I ran r2SCAN+rVV10 calculations in the unnamed code for 8 point defects in crystals that contain nitrogen, and the table gives the density of states near the Fermi level, maximum shift of a host atom and defect formation energy that came out of them.

| crystal | crystal structure | defect | DOS within 0.4 eV of the Fermi level (states/eV per atom) | max. shift of a host atom (Å) | defect formation energy (eV) |
|---|---|---|---|---|---|
| NbMoN2 | P-6m2 | H interstitial, cell of 37 atoms | 0.4 | 0.06 | 1.4 |
| ZrTiN2 | P4/mmm | O interstitial, cell of 33 atoms | 0.4 | 0.56 | -0.5 |
| V5P3N | P6_3/mcm | O interstitial, cell of 37 atoms | 0.8 | 0.66 | 2.2 |
| Ta5NbN6 | Pm | Nb-on-Ta antisite (site 5 of 5), cell of 24 atoms | 0.1 | 0.02 | 0.0 |
| Mg6Zn2BN | P4/mmm | B vacancy, cell of 39 atoms | 0.3 | 0.14 | -1.9 |
| MoN | P6_3mc | He interstitial, cell of 33 atoms | 0.3 | 0.13 | 4.3 |
| Hf3ZnN | Cmcm | Zn interstitial, cell of 31 atoms | 0.5 | 0.56 | 3.1 |
| ZrHfN2 | P4/mmm | N vacancy (next to 4 Hf and 2 Zr), +1% biaxial strain in the (001) plane, cell of 31 atoms | 0.3 | 0.08 | 3.5 |

I find the highest density of states near the Fermi level for the O interstitial in V5P3N, 0.8 states/eV per atom, and the lowest for the Nb-on-Ta antisite in Ta5NbN6, 0.1 states/eV per atom. On the whole, the density of states near the Fermi level is higher where the maximum shift of a host atom is larger, though not in every case. Compare the B vacancy in Mg6Zn2BN with the H interstitial in NbMoN2. Although the B vacancy in Mg6Zn2BN has the larger maximum shift of a host atom, 0.14 Å against 0.06 Å, its density of states near the Fermi level of 0.3 states/eV per atom is lower than that of the H interstitial in NbMoN2, 0.4 states/eV per atom. The defects are neutral, and their energies are for atoms exchanged with the pure elements.